Calculations with r2SCAN in VASP 6.6.1 gave the change in volume per atom and density of states near the Fermi level of 13 point defects in crystals that contain tantalum shown in the table.

| crystal | crystal structure | defect | change in volume (%) | DOS within 0.4 eV of the Fermi level (states/eV per atom) |
|---|---|---|---|---|
| Ta6NbC7 | R-3m | 14.3% Si | 7.6 | 0.402 |
| TiTa3W2N6 | P3m1 | 16.7% P | 6.2 | 0.302 |
| HfTi2TaSi8 | Pm | Mg-doped, cell of 24 atoms | 1.9 | 0.285 |
| TaVC2 | P4/mmm | 25% W | 1.4 | 0.470 |
| Ta2Si | I4/mcm | Pt-doped, cell of 24 atoms | 1.4 | 0.546 |
| TiTa2NbC4 | Cmmm | 12.5% B | 1.1 | 0.305 |
| TaNb3C4 | Pm-3m | Zr-doped, cell of 32 atoms | 1.0 | 0.342 |
| TaVN2 | Cm | 16.7% C | 0.8 | 0.171 |
| TaMoN2 | P-6m2 | Nb-doped, cell of 36 atoms | 0.0 | 0.430 |
| Ta3NbC4 | P-6m2 | O-doped, cell of 32 atoms | -0.1 | 0.419 |
| TaNbC2 | P4/mmm | 25% Ti | -1.0 | 0.329 |
| TaC | rock salt | 12.5% Al | -1.6 | 0.290 |
| TaPbS2 | P6_3/mmc | 25% Ga | -2.3 | 0.320 |

- Density of states near the Fermi level: maximum 0.546 states/eV per atom for Pt-doped Ta2Si, minimum 0.171 states/eV per atom for TaVN2 with 16.7% C.
- In this table, change in volume per atom does not follow density of states near the Fermi level in any clear way.
- Similar density of states near the Fermi level does not imply similar change in volume per atom: TiTa3W2N6 with 16.7% P has 0.302 states/eV per atom and 6.2 %, TiTa2NbC4 with 12.5% B has 0.305 states/eV per atom and 1.1 %.